Computed c-axis Drude plasma energy and lattice parameter a for crystals of space group P4/mmm

Here we report calculated c-axis Drude plasma energy and lattice parameter a for 10 crystals of space group P4/mmm. All values come from LDA calculations run in SIESTA 5.4.2.

```
crystal  c-axis Drude plasma energy (eV)  a (Å)
IrRu                                10.0   2.67
RhW                                  6.9   2.71
IrW                                  7.0   2.74
PdPt                                 7.6   2.74
AuRh                                 6.5   2.77
TiAl                                 4.7   2.77
AuPd                                 6.3   2.83
AgAu                                 8.6   2.83
ZnPd                                 9.2   2.84
AgPb                                 8.0   3.47
```

The c-axis Drude plasma energy and the lattice parameter a do not appear to be related in any systematic way here.